This brief covers 9 crystals that contain aluminium. The band gaps in the table come from my mBJ calculations in VASP 6.6.1. All calculations start from structures relaxed with PBEsol. Unlike the other columns, the mean atomic mass follows from the formula alone.

| crystal | structure | mean atomic mass (u) | band gap (eV) |
|---|---|---|---|
| AlIn3As4 | Cm | 83.9 | 1.055 |
| AlGa2As3 | P6_3mc | 65.2 | 1.702 |
| AlGa3In2P6 | Cm | 54.3 | 2.054 |
| TaAlO4 | Cmmm | 45.3 | 3.285 |
| HfAl2SnO6 | R3 | 44.7 | 3.358 |
| Al4InBN6 | P3m1 | 26.5 | 1.812 |
| ScAlO3 | C2/m | 24.0 | 5.546 |
| Al2O3 | Pnma | 20.4 | 5.534 |
| ScAlB2N4 | Pm | 18.7 | 2.981 |

Crystals with a higher mean atomic mass mostly have a smaller band gap, though not in every case. Compare TaAlO4 with Al4InBN6: TaAlO4 has the higher mean atomic mass (45.3 u versus 26.5 u), but a band gap (3.285 eV) that is larger than that of Al4InBN6 (1.812 eV). I find another exception in HfAl2SnO6 and ScAlB2N4: HfAl2SnO6 has the higher mean atomic mass of the two (44.7 u versus 18.7 u) and still shows a larger band gap (3.358 eV versus 2.981 eV). For band gap, the range runs from 1.055 eV for AlIn3As4 up to 5.546 eV for ScAlO3. Mean band gap: 4.431 eV for the 4 crystals that contain oxygen, 1.921 eV for all others.

Caveat: calculations of this kind say nothing about whether all of these crystals can be made, and some have only been described on paper.